# Carbon interstitials in crystals that contain germanium: maximum shift of a host atom and density of states near the Fermi level from calculation

Using VASP, the maximum shift of a host atom and density of states near the Fermi level of the 7 carbon interstitials in crystals that contain germanium collected in this table were computed with PBEsol.

| crystal | crystal structure | defect | max. shift of a host atom (Å) | DOS within 0.4 eV of the Fermi level (states/eV per atom) |
|---|---|---|---|---|
| Si4GeC | P3m1 | C interstitial, cell of 25 atoms | 0.62 | 0.216 |
| Ti2GeC | P6_3/mmc | C interstitial, cell of 33 atoms | 0.13 | 0.390 |
| LaAlGe | P-6m2 | C interstitial, cell of 25 atoms | 0.17 | 0.343 |
| Si4Ge3Sn2C3 | Pmm2 | C interstitial, cell of 25 atoms | 1.38 | 0.070 |
| Ti2SiGe | P-6m2 | C interstitial, cell of 37 atoms | 0.13 | 0.611 |
| Si2GeC | P3m1 | C interstitial, cell of 33 atoms | 1.77 | 0.210 |
| Ti5Ge3 | P6_3/mcm | C interstitial, cell of 33 atoms | 0.11 | 0.702 |

Crystals with a larger maximum shift of a host atom tend to have a lower density of states near the Fermi level. One deviation concerns the C interstitial in Si2GeC and the C interstitial in Si4Ge3Sn2C3, where the maximum shift of a host atom is larger for the C interstitial in Si2GeC (1.77 Å, compared with 1.38 Å for the C interstitial in Si4Ge3Sn2C3) but the density of states near the Fermi level of the C interstitial in Si2GeC (0.210 states/eV per atom) is higher than that of the C interstitial in Si4Ge3Sn2C3 (0.070 states/eV per atom).